Below are 13 crystals of space group C2/m with their formation energy, bulk modulus, maximum zone-centre phonon frequency without LO shift and Poisson's ratio. The values come from SevenNet-0+D3(BJ) calculations run in SevenNet.

| crystal | formation energy (eV/atom) | bulk modulus (GPa) | max. phonon at Γ, no LO shift (cm⁻¹) | Poisson's ratio |
|---|---|---|---|---|
| AlGaCu2O4 | -1.749 | 170 | 700 | 0.3468 |
| Sn2Se3S | -0.446 | 37 | 259 | 0.3244 |
| PtSn2S6 | -0.494 | 34 | 327 | 0.2975 |
| LuAl2GaO6 | -2.930 | 152 | 863 | 0.2848 |
| ScInO3 | -2.601 | 137 | 638 | 0.3816 |
| Nb4Cu2O11 | -2.075 | 76 | 844 | 0.4132 |
| Bi4Se3S3 | -0.443 | 43 | 225 | 0.3411 |
| ScGaO3 | -2.812 | 142 | 704 | 0.3166 |
| ScAlO3 | -3.370 | 150 | 758 | 0.2982 |
| HfNbO4 | -2.944 | 175 | 793 | 0.3938 |
| HfSnPb2O6 | -2.118 | 161 | 753 | 0.3119 |
| ScGaCu2O4 | -1.877 | 140 | 696 | 0.3656 |
| AlInCu2O4 | -1.595 | 146 | 686 | 0.3586 |

The maximum zone-centre phonon frequency without LO shift ranges from 225 cm⁻¹ for Bi4Se3S3 to 863 cm⁻¹ for LuAl2GaO6. Crystals with a higher maximum zone-centre phonon frequency without LO shift tend to have a lower formation energy.

AlGaCu2O4 and ScInO3 go against this. Although AlGaCu2O4 has the higher maximum zone-centre phonon frequency without LO shift of the two (700 cm⁻¹ and 638 cm⁻¹), its formation energy of -1.749 eV/atom is higher than the -2.601 eV/atom of ScInO3. Compare ScAlO3 and HfSnPb2O6. Their maximum zone-centre phonon frequencies without LO shift nearly match at 758 cm⁻¹ and 753 cm⁻¹, while their formation energies are -3.370 eV/atom and -2.118 eV/atom. Consider ScAlO3 758 cm⁻¹, ScGaO3 704 cm⁻¹, ScInO3 638 cm⁻¹. Each step down the group brings a fall in the maximum zone-centre phonon frequency without LO shift. Of the crystals listed, 3 contain sulfur. Their mean maximum zone-centre phonon frequency without LO shift is 270 cm⁻¹, while the remaining crystals average 744 cm⁻¹.

These are calculated crystals, and the calculations do not show that all of them can be made. Some have never existed outside of paper.